Crystals that contain hydrogen, calculated net spin moment per atom, volume per atom and density

For 18 crystals that contain hydrogen, net spin moment per atom, volume per atom and density were calculated with PBEsol using GPAW 26.7.0. The results are listed below.

```
crystal,structure,net moment per atom (μB),volume per atom (Å³),density (g/cm³)
AlFe3H,Pm-3m,1.22,9.7,6.68
MnH4Cl2O2,C2/m,0.56,12.8,2.33
MnH4BrClO2,Cm,0.56,13.6,2.79
FeH2SO5,C2/c,0.44,10.1,3.11
Co3NiH4,Pm-3m,0.43,6.2,8.08
Cs2MnTlH6,Fm-3m,0.36,16.4,5.38
Li4VH4,I4/m,0.33,9.4,1.63
CsNaMnH6,F-43m,0.33,15.7,2.55
CsKMnH6,F-43m,0.33,17.0,2.53
Rb3CrH6,I4/mmm,0.30,16.6,3.14
Li4TiH4,I4/m,0.27,9.9,1.49
TiHClO,Pmm2,0.27,12.0,3.46
CoNi3H4,Pm-3m,0.12,6.2,8.03
SrTiCuH6,F-43m,0.12,11.3,3.35
CuPb2H4Br2O4,P4mm,0.08,15.3,5.88
NaMnH3,cubic perovskite,0.00,10.1,2.67
RbMnH3,cubic perovskite,0.00,12.6,3.78
CsMnH3,cubic perovskite,0.00,13.9,4.57
```

In this table, density and net spin moment per atom show no clear relation.